**Worked example: estimated Vickers hardness, elastic constant C12 and band gap of crystals that contain arsenic**

A table of 6 crystals that contain arsenic is given below, with the estimated Vickers hardness, elastic constant C12 and band gap of each. These quantities were computed with PBEsol, and VASP 6.6.1 was used for the calculations. Some of the crystals considered here exist only on paper, and calculations of this kind cannot show whether all of them can be made.

| crystal | estimated Vickers hardness (GPa) | C12 (GPa) | band gap (eV) |
|---|---|---|---|
| GaB5As3P3 (P3m1) | 13.6 | 70.4 | 0.000 |
| AlGaB2As4 (P-42m) | 9.6 | 66.3 | 0.606 |
| Al3InAs4 (P-43m) | 5.4 | 52.0 | 1.321 |
| In4SbAs2P (P-42m) | 3.7 | 42.6 | 0.000 |
| Al2GaAs2P (I-4m2) | 6.5 | 30.6 | 1.287 |
| AlIn2As2P (I-4m2) | 4.9 | 29.0 | 0.596 |

Of all crystals in the table, GaB5As3P3 has the highest estimated Vickers hardness, 13.6 GPa, while In4SbAs2P has the lowest estimated Vickers hardness, 3.7 GPa. In general, the elastic constant C12 tends to be higher where the estimated Vickers hardness is higher. This is a tendency, not a strict rule. Not all crystals follow the trend, as Al2GaAs2P and Al3InAs4 show. The estimated Vickers hardness is higher for Al2GaAs2P (6.5 GPa versus 5.4 GPa), but the elastic constant C12 of Al2GaAs2P, 30.6 GPa, is lower than that of Al3InAs4, 52.0 GPa.